### Table of change in volume per atom, substitution energy and distance to the site's neighbours for copper-doped crystals

Quantum ESPRESSO 7.5 was used with PBE to calculate the change in volume per atom, substitution energy and distance to the site's neighbours of 18 copper-doped crystals. The table gives the results.

```
crystal     crystal structure                                                                defect  change in volume (%)  substitution energy (eV)  mean distance to neighbours (Å)
Mn3O4                I4_1/amd                                            Cu-doped, cell of 28 atoms                -2.368                       1.4                           2.0412
MgZnCd2Te4                I-4                                            Cu-doped, cell of 32 atoms                -2.127                       1.4                           2.6529
HfO2                 P4_2/nmc                                            Cu-doped, cell of 24 atoms                -1.872                      11.8                           1.9594
Au                        fcc                                            Cu-doped, cell of 27 atoms                -1.041                       0.0                           2.8834
MgMn2Te3                P-3m1                                            Cu-doped, cell of 36 atoms                -0.935                       0.6                           2.9596
Cd2SeS                   P3m1  Cu-doped, −2.4% biaxial strain in the (0001) plane, cell of 36 atoms                -0.912                       1.3                           2.3963
ZnCdSe2                   R3m                                            Cu-doped, cell of 28 atoms                -0.879                       1.6                           2.4629
Nb3Au                   Pm-3n                                            Cu-doped, cell of 32 atoms                -0.762                       0.6                           2.8572
ZnCdHgS3                 P3m1    Cu-doped, +2% biaxial strain in the (0001) plane, cell of 24 atoms                -0.669                       1.7                           2.4087
Mg4ZrN4                 P-43m                                            Cu-doped, cell of 36 atoms                -0.498                       1.8                           2.1639
Al2NiRu                P4/mmm                                            Cu-doped, cell of 32 atoms                -0.426                       0.9                           2.7395
LaRu2             cubic Laves                                            Cu-doped, cell of 24 atoms                -0.406                      -0.6                           2.7358
AlRh                CsCl type                                            Cu-doped, cell of 32 atoms                -0.273                       1.3                           2.6286
Zn2Al3GaO8               R-3m                                            Cu-doped, cell of 28 atoms                -0.124                       2.6                           1.9893
Al2Ru                  I4/mmm                                            Cu-doped, cell of 27 atoms                 0.287                       1.8                           2.8106
KMgF3        cubic perovskite                                            Cu-doped, cell of 35 atoms                 0.584                       6.4                           2.0587
BaFeF4                 Cmc2_1                                            Cu-doped, cell of 24 atoms                 1.252                       0.2                           2.2632
NiSi2                fluorite                                            Cu-doped, cell of 24 atoms                 1.700                       1.7                           2.4129
```

The distance to the site's neighbours ranges from 1.9594 Å for Cu-doped HfO2 to 2.9596 Å for Cu-doped MgMn2Te3. In most pairs of crystals, the one with the higher substitution energy has the smaller distance to the site's neighbours. Cu-doped Al2Ru is an exception. Its substitution energy is higher than that of Cu-doped BaFeF4, 1.8 eV against 0.2 eV. Yet its distance to the site's neighbours is larger, 2.8106 Å against 2.2632 Å. The mean distance to the site's neighbours is 1.9966 Å for the 3 crystals that contain oxygen. It is 2.5623 Å for the remaining ones.